### Effective hole mass, electron affinity, effective electron mass and band gap in a set of single layers

Using VASP 6.6.1 with r2SCAN+rVV10, we calculated the effective hole mass, electron affinity, effective electron mass and band gap for 7 single layers. The table shows what came out. All structures used here had first been relaxed with rev-vdW-DF2.

```
crystal      hole mass (mₑ)  electron affinity (eV)  electron mass (mₑ)  band gap (eV)
CrClO                   0.9                   4.936                 1.2           1.51
Sn2BiSb3Te8             0.2                   4.214                 0.1           0.82
MnSnP2S6                0.7                   4.119                 1.3           1.65
Tl2O                    0.3                   3.788                 0.1           1.26
BN                      0.7                   0.865                 0.9           5.18
NiH2O2                  1.2                   1.065                 0.7           1.81
CrSiTe3                 0.2                   4.418                 0.4           0.76
```

Crystals with a larger band gap mostly have a smaller electron affinity. CrClO and Sn2BiSb3Te8 go against this. Although CrClO has the larger band gap of the two, 1.51 eV against 0.82 eV, its electron affinity is larger, 4.936 eV against 4.214 eV. The electron affinity spans from 0.865 eV for BN to 4.936 eV for CrClO.